The values in the table below are the elastic constant C33, elastic constant C13 and Young's modulus of 9 crystals that contain cobalt, calculated with MACE-MPA-0 using MACE.

\begin{tabular}{lrrr}
\hline
crystal & C33 (GPa) & C13 (GPa) & Young's modulus (GPa) \\
\hline
Co7SiGe (P3m1) & 392.98 & 129.84 & 163.8 \\
CoNi2RuSi8 (R-3m) & 259.99 & 140.16 & 108.9 \\
CoCuS2 (R-3m) & 306.23 & 61.32 & 89.5 \\
TaCo3CuW (R3m) & 316.49 & 163.66 & 208.8 \\
Co10NiCu (P3m1) & 370.85 & 103.39 & 228.1 \\
Ti4FeCoIr2 (R-3m) & 290.92 & 126.04 & 160.4 \\
CoCu (NiAs type) & 281.03 & 78.19 & 186.8 \\
TiAlCoPt (P4mm) & 278.27 & 155.63 & 124.2 \\
Ta5CoMo4 (P4/mmm) & 424.52 & 153.61 & 211.2 \\
\hline
\end{tabular}

- The elastic constant C33 and the Young's modulus broadly go together here, so that a higher elastic constant C33 usually comes with a higher Young's modulus.
- Not every pair fits, though. Co7SiGe has an elastic constant C33 of 392.98 GPa and TaCo3CuW one of 316.49 GPa, so Co7SiGe is the one with the higher elastic constant C33, and still its Young's modulus of 163.8 GPa is lower than the 208.8 GPa of TaCo3CuW.
- CoCuS2 and CoCu go against it too, since CoCuS2 has the higher elastic constant C33 (306.23 GPa against 281.03 GPa) and yet its Young's modulus is lower than that of CoCu (89.5 GPa against 186.8 GPa).
- The highest Young's modulus belongs to Co10NiCu and the lowest Young's modulus belongs to CoCuS2, with values of 228.1 GPa and 89.5 GPa.